**Crystals that contain selenium: calculated minimum direct gap, volume per atom and density**

For 15 crystals that contain selenium, the minimum direct gap, volume per atom and density were calculated with rev-vdW-DF2 using CP2K 2026.2, and the results are collected in the following table. The column for the mean atomic mass requires no calculation, as its values are determined by the chemical formula alone.

```
crystal     structure  mean atomic mass (u)  minimum direct gap (eV)  volume per atom (Å³)  density (g/cm³)
W2Mo2Te7Se         Pm                   128                      0.8                  26.1              8.1
W2SeS3             Cm                    90                      1.6                  18.7              8.0
PbSe        rock salt                   143                      0.3                  30.4              7.8
PbBi2Se4         R-3m                   134                      0.3                  29.9              7.5
Bi2Se3           R-3m                   131                      0.2                  29.7              7.3
ZrHf3Se8         P2/m                   105                      0.5                  25.4              6.9
HfSeS            P2/m                    97                      0.7                  23.6              6.8
Sn4Se7S          P3m1                    88                      0.5                  26.4              5.5
ZrSe2       CdI2 type                    83                      1.1                  25.7              5.4
Sn2SeS         Pmn2_1                    87                      0.9                  27.3              5.3
In6Se5S            Cm                    93                      0.2                  29.9              5.2
In2SeS          P-6m2                    85                      0.3                  28.5              5.0
ZnSnSe2         P-6m2                    86                      0.5                  31.4              4.5
SiSeS            P3m1                    46                      1.4                  20.0              3.9
Al2TeSe           R3m                    65                      1.1                  28.4              3.8
```

- The minimum direct gap and the volume per atom broadly move in opposite directions. Where the minimum direct gap is larger, the volume per atom is usually smaller.
- The trend does not hold for every pair. For Al2TeSe the minimum direct gap is 1.1 eV, larger than the 0.5 eV of ZrHf3Se8, but the volume per atom of Al2TeSe is 28.4 Å³, which is larger than the 25.4 Å³ found for ZrHf3Se8.
- Of the crystals listed, ZnSnSe2 has the largest volume per atom (31.4 Å³), while the smallest volume per atom belongs to W2SeS3 (18.7 Å³).
- Separating the table into the 7 crystals that contain sulfur and the rest gives mean values of the volume per atom of 24.9 Å³ and 28.4 Å³ respectively.